## Formation energy, mean nearest-neighbour distance and density for a set of crystals of space group P3m1 that contain carbon

Consider 9 crystals of space group P3m1 that contain carbon. For each of them, formation energy, mean nearest-neighbour distance and density were calculated with PET-MAD-S 1.6, using UPET, and the results are collected in the table. As for making these crystals, the calculations leave the question open. Some of them exist only on paper.

```
crystal     formation energy (eV/atom)  mean nearest-neighbour distance (Å)  density (g/cm³)
TaWSiC                           -0.27                               2.3056           12.860
HfC                              -0.53                               2.1613           10.023
Hf3TiAl2C2                       -0.79                               2.3943            8.710
Hf2GeSnC2                         0.08                               2.2192            8.578
Nb5MoP3C3                        -0.62                               2.3077            7.104
Si5SnC6                          -0.06                               1.8976            4.058
Si2GeC                            0.35                               2.0346            3.865
Si4Ge3C                           0.28                               2.2063            3.860
SiC3                              0.40                               1.6486            3.330
```

As a rule, though not without exceptions, a higher formation energy goes with a lower density in this table. Against the tendency, TaWSiC combines a higher formation energy than Hf3TiAl2C2 (-0.27 eV/atom against -0.79 eV/atom) with a density that is higher (12.860 g/cm³ against 8.710 g/cm³). Of all entries, TaWSiC shows the highest density (12.860 g/cm³), while SiC3 shows the lowest (3.330 g/cm³).